The formation energy and mean nearest-neighbour distance of 9 crystals that contain tellurium were computed at the PBEsol level with GPAW. The table below collects the results.

```
crystal,formation energy (eV/atom),mean nearest-neighbour distance (Å)
RbK3Na4Te4 (P-43m),-0.8967,3.34
Ga2TeSe (R-3m),-0.3172,2.78
TiCdTeO2 (P4/mmm),-1.4587,2.26
CdSnTe2 (R-3m),-0.2711,3.04
Cd3TeSe2 (P6_3mc),-0.4852,2.66
AlGaTe3 (C2/m),-0.2657,2.66
GeTe (zinc blende),0.2480,2.87
Ag3SbTe4 (Pm-3m),0.0756,2.93
FeNiTe2 (P-3m1),-0.1049,2.58
```

Of all entries, the formation energy of GeTe was highest (0.2480 eV/atom), and that of TiCdTeO2 was lowest (-1.4587 eV/atom). No clear relation between mean nearest-neighbour distance and formation energy was seen in this table. Averaged over the 3 crystals that contain cadmium, the formation energy was -0.7383 eV/atom. For the remaining crystals the mean was -0.2102 eV/atom.